Mean nearest-neighbour distance and transverse speed of sound across crystals of space group P4/mmm

The table we put together listed the mean nearest-neighbour distance and transverse speed of sound of 13 crystals of space group P4/mmm, all calculated with PET-OMAD-S in UPET.

| crystal | mean nearest-neighbour distance (Å) | transverse speed of sound (km/s) |
|---|---|---|
| YScCu2 | 2.8762 | 2.5 |
| TaIr | 2.7833 | 2.3 |
| Al2NiOs | 2.5437 | 3.3 |
| CdCu2Ag | 2.7201 | 1.9 |
| Li2GaPb | 2.8857 | 1.6 |
| WMo3 | 2.7146 | 2.8 |
| TiVC2 | 2.0967 | 5.6 |
| AlRu2Ge | 2.5769 | 3.2 |
| KNaH2 | 2.6309 | 3.0 |
| NbCo2Rh | 2.5984 | 3.6 |
| GaPt6Pb | 2.7475 | 1.7 |
| Ti2NbAl5 | 2.7659 | 4.1 |
| LaScP2 | 2.8362 | 2.8 |

As a tendency rather than a strict rule, the crystals with the larger mean nearest-neighbour distances had the lower transverse speeds of sound. Ti2NbAl5 and KNaH2 were among the cases that broke the trend. With 2.7659 Å, Ti2NbAl5 had a mean nearest-neighbour distance that was larger than the 2.6309 Å of KNaH2, and still its transverse speed of sound of 4.1 km/s was higher than the 3.0 km/s of KNaH2. With almost equal mean nearest-neighbour distances (2.7833 Å for TaIr, 2.7659 Å for Ti2NbAl5), the two still differed clearly in transverse speed of sound, 2.3 km/s against 4.1 km/s.